**Films with (110) faces: minimum direct gap, electron affinity and ionisation energy**

Here we look at 10 films with (110) faces. For each one, the table gives the minimum direct gap, electron affinity and ionisation energy, calculated with HSE06 using VASP 6.6.1. These calculations did not relax the structures themselves. The structures had already been relaxed with r2SCAN.

| crystal | crystal structure | film | minimum direct gap (eV) | electron affinity (eV) | ionisation energy (eV) |
|---|---|---|---|---|---|
| NbN(110) | I4_1md | 6.1 Å | 0.69 | 2.4 | 3.1 |
| YPtSb(110) | half-Heusler | 4.6 Å | 0.53 | 3.1 | 3.6 |
| ScNiSb(110) | half-Heusler | 8.5 Å | 0.55 | 3.4 | 3.9 |
| YScInN3(110) | I4mm | 4.7 Å | 1.55 | 2.6 | 4.1 |
| TiRhAs(110) | half-Heusler | 4.1 Å | 1.07 | 3.5 | 4.4 |
| SnSe(110) | rock salt | 8.4 Å | 1.34 | 3.6 | 4.9 |
| InAs(110) | zinc blende | 10.8 Å | 1.26 | 4.0 | 5.2 |
| CuSi2N3(110) | Cmc2_1 | 4.7 Å | 4.28 | 2.2 | 6.4 |
| AlN(110) | zinc blende | 15.5 Å | 4.23 | 2.4 | 6.5 |
| TiO2(110) | I4_1/amd | 6.7 Å | 3.72 | 3.8 | 7.5 |

Of all the crystals in the table, CuSi2N3(110) has the largest minimum direct gap, at 4.28 eV, and YPtSb(110) has the smallest minimum direct gap, at 0.53 eV. As a rule, crystals with a higher ionisation energy also have a larger minimum direct gap, though the rule does not hold in every case. InAs(110) does not follow this pattern. Its ionisation energy of 5.2 eV is higher than the 4.1 eV of YScInN3(110), yet its minimum direct gap, 1.26 eV, is smaller than that of YScInN3(110) (1.55 eV).